# The density of states near the Fermi level and substitution energy of point defects in crystals that contain sulfur

Listed are 9 point defects in crystals that contain sulfur with their density of states near the Fermi level and substitution energy, each calculated with PBEsol in VASP.

```
crystal  crystal structure                                                              defect  DOS within 0.4 eV of the Fermi level (states/eV per atom)  substitution energy (eV)
Co5NiS8              F-43m                                          Au-doped, cell of 56 atoms                                                      0.586                      1.33
Ta4SeS                P4mm                                          Te-doped, cell of 24 atoms                                                      0.551                      1.34
ZnCuS2                P3m1  Ag-doped, +2% biaxial strain in the (0001) plane, cell of 36 atoms                                                      0.498                      0.51
NbSF2               P4/mmm                                          Ta-doped, cell of 32 atoms                                                      0.452                      0.09
Co9S8                Fm-3m                                          Ni-doped, cell of 34 atoms                                                      0.435                      0.46
Cu3SbS4              I-42m                                          Sn-doped, cell of 32 atoms                                                      0.316                     -0.99
InCuTeS                R3m                                          Ni-doped, cell of 28 atoms                                                      0.298                      0.01
Zr2CS             P6_3/mmc                                          Sc-doped, cell of 32 atoms                                                      0.210                      0.02
Cu2GeS3               Imm2                                          Si-doped, cell of 30 atoms                                                      0.139                     -0.73
```

The substitution energy and the density of states near the Fermi level tend to increase together across the table. The tendency does not hold for Sc-doped Zr2CS and Sn-doped Cu3SbS4: the substitution energy of Sc-doped Zr2CS is higher (0.02 eV against -0.99 eV), but its density of states near the Fermi level, 0.210 states/eV per atom, is lower than that of Sn-doped Cu3SbS4, 0.316 states/eV per atom. The substitution energy ranges from -0.99 eV for Sn-doped Cu3SbS4 to 1.34 eV for Te-doped Ta4SeS. The defects are neutral, and their energies refer to atoms exchanged with the pure elements.